Here we look at 10 crystals that contain cobalt. The table shows their degree of spin polarisation near the Fermi level and Fermi velocity. We calculated these values with vdW-DF2, using SIESTA. The crystal structures were relaxed before these calculations. This was done with another method, PBEsol.

```
crystal  structure  degree of spin polarisation (%)  mean Fermi velocity (×10⁵ m/s)
CoRh     NiAs type                               32                             3.2
Mn2CoPd     P4/mmm                               50                             3.7
Co2SiGe     P4/mmm                               52                             3.0
Fe2CoNi       Pmmm                               58                             3.1
FeCo3       P4/mmm                               65                             3.2
Co2Ni    CdI2 type                               68                             3.5
Co3Ag        P-6m2                               68                             2.9
Co3Pd        P-6m2                               71                             3.0
CoNiPd        P3m1                               74                             3.1
MnCo2Si    Heusler                              100                             5.4
```

Does the degree of spin polarisation near the Fermi level depend on the Fermi velocity here? The table gives no clear sign of it.